Crystals of the NiAs type: lattice parameter c, density, density of states near the Fermi level and volume per atom

The table lists the lattice parameter c, density, density of states near the Fermi level and volume per atom of 9 crystals of the NiAs type, calculated with PBE+D3(BJ) in GPAW 26.7.0.

| crystal | c (Å) | density (g/cm³) | DOS within 0.2 eV of the Fermi level (states/eV per atom) | volume per atom (Å³) |
|---|---|---|---|---|
| SiC | 4.7256 | 4.010 | 0.11 | 8.302 |
| CdTe | 7.0657 | 7.263 | 0.21 | 27.437 |
| GaSe | 6.6855 | 6.021 | 0.28 | 20.503 |
| InS | 7.0238 | 5.533 | 0.32 | 22.041 |
| GaAs | 6.3948 | 6.307 | 0.42 | 19.041 |
| MoN | 5.6517 | 9.310 | 0.47 | 9.806 |
| PtTe | 5.5791 | 12.529 | 0.56 | 21.384 |
| InBi | 7.9658 | 8.904 | 0.60 | 30.194 |
| AuSe | 5.7644 | 10.978 | 0.65 | 20.870 |

InBi has the largest volume per atom in the table (30.194 Å³), and SiC has the smallest volume per atom (8.302 Å³). The data show a general trend of volume per atom rising with lattice parameter c. For GaAs and PtTe the trend does not hold: GaAs has the larger lattice parameter c (6.3948 Å, 5.5791 Å for PtTe), and its volume per atom of 19.041 Å³ is smaller than the 21.384 Å³ of PtTe. MoN and AuSe have nearly equal lattice parameter c (5.6517 Å and 5.7644 Å) but clearly different volume per atom (9.806 Å³ and 20.870 Å³).